For 9 crystals of four elements, the volume per atom and maximum atomic spin moment were calculated with rev-vdW-DF2 in VASP 6.6.1, and the results are collected in the table. The mean atomic mass in the table is not a result of the calculations but follows directly from the chemical formula.

| crystal | volume per atom (Å³) | mean atomic mass (u) | max. spin moment of an atom (μB) |
|---|---|---|---|
| HfNbCr2N2 (P4mm) | 11.48 | 67.2 | 0.0 |
| Li2MgCuF6 (P4/mmm) | 12.03 | 21.6 | 0.6 |
| VMo3Te7S (P3m1) | 24.19 | 105.3 | 0.8 |
| V2Te2SeS (P3m1) | 21.48 | 78.0 | 0.8 |
| VGe2SbS5 (P3m1) | 20.28 | 53.1 | 2.0 |
| CoNi2BrCl5 (Cm) | 20.34 | 48.2 | 2.5 |
| CrCuP2S6 (C2) | 18.83 | 37.0 | 2.8 |
| CrGaS2I2 (Pmm2) | 26.24 | 73.3 | 2.8 |
| HfMnBr2O2 (Pmm2) | 20.29 | 70.9 | 4.3 |

As a rule, the crystals with the larger volume per atom are also those whose mean atomic mass is higher. CoNi2BrCl5 and HfNbCr2N2 go against this tendency. The volume per atom of CoNi2BrCl5 is larger (20.34 Å³ against 11.48 Å³), while its mean atomic mass is lower: 48.2 u against 67.2 u. Taking the 5 crystals that contain sulfur as a group, their mean volume per atom is 22.20 Å³. The remaining crystals average 16.04 Å³.